We calculated the volume per atom and formation energy of 7 crystals with the half-Heusler structure that contain silicon with WC in GPAW. The table collects the results. The column of mean atomic mass comes from the formula, not from the calculations.

```
crystal,volume per atom (Å³),mean atomic mass (u),formation energy (eV/atom)
TaPtSi,17.649,135,-0.32
TaNiSi,14.819,89,-0.37
NbRhSi,16.756,75,-0.66
NbNiSi,14.806,60,-0.43
TiMoSi,17.270,57,0.28
VNiSi,13.394,46,-0.36
TiNiSi,14.065,45,-0.81
```

Among these crystals, TaPtSi has the largest volume per atom, at 17.649 Å³, and VNiSi the smallest volume per atom, at 13.394 Å³. Where the mean atomic mass is higher, the volume per atom is mostly larger as well.

Compared with TiMoSi, TaNiSi has the higher mean atomic mass (89 u against 57 u), yet its volume per atom is smaller, at 14.819 Å³ against 17.270 Å³. Averaged over the 4 crystals that contain nickel, the volume per atom is 14.271 Å³. The remaining crystals average 17.225 Å³. Going down the group in VNiSi 13.394 Å³, NbNiSi 14.806 Å³, TaNiSi 14.819 Å³, with only one element replaced, the volume per atom increases throughout.